Crystals of space group P3m1, calculated lattice parameter a and estimated Vickers hardness

For 14 crystals of space group P3m1, the table gives the lattice parameter a and estimated Vickers hardness, as calculated with r2SCAN in GPAW.

| crystal | a (Å) | estimated Vickers hardness (GPa) |
|---|---|---|
| Ga2BP3 | 3.67 | 10.1 |
| Ga5BAs6 | 3.92 | 7.5 |
| SiGe | 3.93 | 9.4 |
| AlInP2 | 4.01 | 6.2 |
| Ga3SbP2 | 4.01 | 7.0 |
| AlGa5As6 | 4.02 | 7.1 |
| AlGa2SbP2 | 4.02 | 6.9 |
| Al3SbP2 | 4.03 | 6.5 |
| Ga5InAs6 | 4.06 | 6.5 |
| AlGaInAs3 | 4.12 | 5.8 |
| Ga3SbAs2 | 4.12 | 6.1 |
| AlIn2As3 | 4.21 | 5.0 |
| In3SbP2 | 4.32 | 4.3 |
| AlIn2Sb3 | 4.54 | 3.9 |

In most cases, the crystal with the larger lattice parameter a has the lower estimated Vickers hardness. Counterexample: AlGa5As6 and AlInP2. Lattice parameter a: 4.02 Å and 4.01 Å. Estimated Vickers hardness: 7.1 GPa and 6.2 GPa. So AlGa5As6 has the larger lattice parameter a and yet the higher estimated Vickers hardness. Along Al3SbP2 6.5 GPa, Ga3SbP2 7.0 GPa, In3SbP2 4.3 GPa, where one element is replaced by the next in its group, the estimated Vickers hardness goes up and down.